For 7 films with (111) faces, the mean nearest-neighbour distance and surface energy were calculated with CHGNet 0.3.0 using the chgnet package, and the results are collected below.

| crystal | crystal structure | film | mean nearest-neighbour distance (Å) | surface energy (J/m²) |
|---|---|---|---|---|
| Au(111) | fcc | 7.2 Å | 2.8826 | 0.358 |
| Cu2O(111) | Pn-3m | 9.9 Å | 1.8408 | 0.500 |
| Ti(111) | fcc | 19.0 Å | 2.8310 | 0.613 |
| Ni3Sn(111) | Cu3Au type | 6.4 Å | 2.5479 | 1.071 |
| Co(111) | fcc | 16.0 Å | 2.4433 | 1.340 |
| FeNi3(111) | Cu3Au type | 4.0 Å | 2.4737 | 1.497 |
| W(111) | bcc | 7.4 Å | 2.6264 | 2.986 |

Cu2O(111) sits at the bottom of the mean nearest-neighbour distance range with 1.8408 Å, and Au(111) at the top with 2.8826 Å. The values of mean nearest-neighbour distance scatter without a clear dependence on surface energy.